## Results for films with (001) faces: density of states near the Fermi level and work function

We calculated the density of states near the Fermi level and work function of 9 films with (001) faces with r2SCAN+SOC, using the unnamed code. The values are collected below. Before these calculations, all structures had been relaxed with PBE.

| crystal | crystal structure | film | DOS within 0.2 eV of the Fermi level (states/eV per atom) | work function (eV) |
|---|---|---|---|---|
| TiW2(001) | C2/m | 9.0 Å | 0.895 | 3.259 |
| W2Mo5(001) | C2/m | 10.5 Å | 0.813 | 3.803 |
| W(001) | bcc | 11.1 Å | 0.752 | 4.090 |
| CoWP(001) | Pnma | 6.7 Å | 0.592 | 4.300 |
| Ta2NbGe6(001) | C222 | 13.6 Å | 0.563 | 4.459 |
| HfTiN2(001) | Pmmn | 18.7 Å | 0.455 | 3.693 |
| HfN(001) | rock salt | 9.1 Å | 0.441 | 2.190 |
| Cu2Sb(001) | P4/nmm | 12.3 Å | 0.374 | 4.657 |
| Hf2TiCN2(001) | I4/mmm | 13.7 Å | 0.282 | 2.269 |

At the two ends of the density of states near the Fermi level range are TiW2(001), with 0.895 states/eV per atom, and Hf2TiCN2(001), with 0.282 states/eV per atom. In this set, the work function does not follow the density of states near the Fermi level in any clear way.